Calculated band gaps of crystals of space group I4/mmm that contain fluorine

Listed are 7 crystals of space group I4/mmm that contain fluorine together with their band gaps. The values were calculated in GPAW 26.7.0 with HSE06@PBE. The structural parameters on which these values rest were obtained in an earlier relaxation with r2SCAN. The mean atomic mass in the table is not a result of the calculations but follows directly from the chemical formula.

```
crystal       band gap (eV)  mean atomic mass (u)
K2MgF4                8.909                  25.5
LuYCl2F4              7.243                  51.3
Cd4CF4                2.336                  59.7
Cs2InAgCl2F4          3.710                  63.5
Rb2HgF4               3.666                  63.9
Bi2Cl5F               1.924                  76.8
Au5Cl4F               1.874                 114.6
```

Crystals with a larger band gap tend, on the whole, to have a lower mean atomic mass. The tendency does not hold for Cs2InAgCl2F4 and Cd4CF4. With a band gap of 3.710 eV, Cs2InAgCl2F4 exceeds Cd4CF4 (2.336 eV) in this respect, but its mean atomic mass of 63.5 u is higher than that of Cd4CF4, which is 59.7 u. Among the crystals listed, K2MgF4 has the largest band gap, at 8.909 eV, and Au5Cl4F the smallest, at 1.874 eV.